# Calculated formation energy, density and mean nearest-neighbour distance of crystals of space group R-3

Here you will find 10 crystals of space group R-3 with their formation energy, density and mean nearest-neighbour distance, each value calculated using MACE-MPA-0 as implemented in MACE.

\begin{tabular}{lrrr}
\hline
crystal & formation energy (eV/atom) & density (g/cm³) & mean nearest-neighbour distance (Å) \\
\hline
IrRu3Se8 & -0.42 & 8.6 & 2.496 \\
Li16Ta2As8O & -0.77 & 3.8 & 2.415 \\
Ti3VS6 & -1.33 & 3.7 & 2.420 \\
TaAg2SbO6 & -1.60 & 8.1 & 2.100 \\
AlRuBi2O6 & -1.61 & 8.8 & 2.044 \\
KSbO3 & -1.79 & 4.3 & 2.144 \\
AlGaB2O6 & -2.57 & 4.1 & 1.508 \\
Sr2YRuO6 & -2.58 & 5.4 & 2.121 \\
Ba2LaTaO6 & -3.25 & 6.9 & 2.207 \\
La4Ti3O12 & -3.50 & 6.2 & 2.035 \\
\hline
\end{tabular}

The density spans a range from 3.7 g/cm³ for Ti3VS6 up to 8.8 g/cm³ for AlRuBi2O6, which mark the lowest and highest values in the set. Within this table, the density and the mean nearest-neighbour distance look unrelated. Averaged over the 3 crystals that contain ruthenium, the density is 7.6 g/cm³, compared with 5.3 g/cm³ for the rest.